This brief records the formation energy and volume per atom calculated for 9 crystals of space group Pm. All values came from PBE calculations run in CP2K.

| crystal | formation energy (eV/atom) | volume per atom (Å³) |
|---|---|---|
| Pd2Pt2Si3Ge | -0.5495 | 15.71 |
| TaNbO5 | -2.7717 | 14.00 |
| YSc4Al3N8 | -1.5441 | 10.87 |
| ReMo3Sb2S4 | -0.4232 | 19.65 |
| CuAg2Sn | 0.0587 | 18.33 |
| Si2Ge3SnPbC | 0.3366 | 23.69 |
| Sc3B5As8 | -0.1484 | 17.80 |
| NiPtRu2Si4 | -0.6182 | 13.74 |
| Si3Ge3Sn2 | 0.1237 | 25.56 |

Si2Ge3SnPbC had the highest formation energy, at 0.3366 eV/atom, and TaNbO5 the lowest, at -2.7717 eV/atom. Crystals with a larger volume per atom mostly had a higher formation energy as well. TaNbO5 and YSc4Al3N8 went against this tendency. TaNbO5 had the larger volume per atom (14.00 Å³ against 10.87 Å³), yet its formation energy (-2.7717 eV/atom) was lower than that of YSc4Al3N8 (-1.5441 eV/atom).